# Crystals that contain oxygen: calculated effective electron mass, effective hole mass and minimum direct gap

Calculated with PBEsol in SIESTA, the effective electron mass, effective hole mass and minimum direct gap of 17 crystals that contain oxygen are collected in the table below. Prior to the calculations, each structure was relaxed with LDA. Mean atomic mass in the table comes from the chemical formula, not from the calculations.

```
crystal     structure  electron mass (mₑ)  mean atomic mass (u)  hole mass (mₑ)  minimum direct gap (eV)
BaCaPt3O8         R3m                1.94                  68.5           2.569                      0.5
LaLu2YO6        P-3m1                0.44                  67.4           1.171                      3.2
Ba3W2O9          R-3c                2.59                  66.0           3.211                      3.4
SrCaPt3O8         R3m                1.50                  64.7           2.541                      0.9
Lu2GaInO6       P-3m1                0.24                  63.0           0.557                      1.2
SrTiSnPbO6        I-4                0.56                  55.7           1.299                      2.8
YScTa2O8           P2                2.61                  52.0           1.832                      4.2
HfGeSn2O8        Cmm2                0.28                  51.4           1.610                      1.8
Zn3SnO4          C2/m                0.51                  47.4           1.103                      1.4
ZrHfTiO6         P3m1                1.53                  46.0           0.698                      2.1
LaYSc2O6           Cm                1.35                  41.4           1.797                      3.4
YTaSi2O8        I-4m2                1.72                  37.8           2.323                      3.6
LaYAl2O6        P-3m1                0.41                  37.8           1.624                      3.8
Sc2GaInO6       P-3m1                0.29                  37.0           0.685                      2.3
ScTaSi2O8       I-4m2                1.54                  34.2           2.232                      4.0
Al2GaInO6       P-3m1                0.29                  33.5           1.374                      2.9
TaAlSi2O8       I-4m2                1.15                  32.7           1.808                      4.3
```

Effective hole mass and effective electron mass tend to rise together here, with some exceptions. Against the tendency, LaYAl2O6 shows a larger effective hole mass than ZrHfTiO6 (1.624 mₑ vs. 0.698 mₑ), while its effective electron mass is smaller (0.41 mₑ vs. 1.53 mₑ). HfGeSn2O8 and Zn3SnO4 form a further exception. HfGeSn2O8 has the larger effective hole mass (1.610 mₑ against 1.103 mₑ), yet its effective electron mass (0.28 mₑ) is smaller than that of Zn3SnO4 (0.51 mₑ). With an effective hole mass of 1.832 mₑ for YScTa2O8 and 1.808 mₑ for TaAlSi2O8, the two are close in effective hole mass. Their effective electron masses, 2.61 mₑ and 1.15 mₑ, are not. Of all entries, YScTa2O8 has the largest effective electron mass at 2.61 mₑ, while Lu2GaInO6 has the smallest at 0.24 mₑ. Mean effective electron mass: 0.27 mₑ for the 3 crystals that contain indium, 1.29 mₑ for all others.